For 11 crystals that contain lead, the table gives the volume per atom and density as calculated with PET-OMAD-S. The calculations were run in UPET 0.3.1. The mean atomic mass needs no calculation of this kind, since it follows from the formula of each crystal.

| crystal | structure | volume per atom (Å³) | mean atomic mass (u) | density (g/cm³) |
|---|---|---|---|---|
| HgPbTeSe | P4/mmm | 28.3 | 154 | 9.02 |
| Ge2Pb | P3m1 | 28.1 | 117 | 6.95 |
| SiGe2Pb | Cm | 25.9 | 95 | 6.10 |
| Sn3PbS4 | Pm-3m | 24.1 | 86 | 5.94 |
| Ge9Pb | Imm2 | 24.4 | 86 | 5.86 |
| Si2Ge4SnPb | Fmm2 | 25.4 | 84 | 5.50 |
| PbHBrO | Pnma | 18.6 | 76 | 6.80 |
| MgCdSn2PbS5 | I4mm | 22.2 | 74 | 5.54 |
| LiBe2GePb | P4/nmm | 16.6 | 61 | 6.11 |
| Mg3PbS4 | R3m | 25.0 | 51 | 3.39 |
| MgPbC2N4 | C2/m | 13.7 | 39 | 4.74 |

Of all the crystals here, HgPbTeSe has the largest volume per atom (28.3 Å³), while MgPbC2N4 has the smallest (13.7 Å³). Crystals with a higher mean atomic mass mostly have a larger volume per atom as well. Compare PbHBrO and Mg3PbS4: the mean atomic mass is higher for PbHBrO (76 u, against 51 u), but the volume per atom is smaller (18.6 Å³, against 25.0 Å³).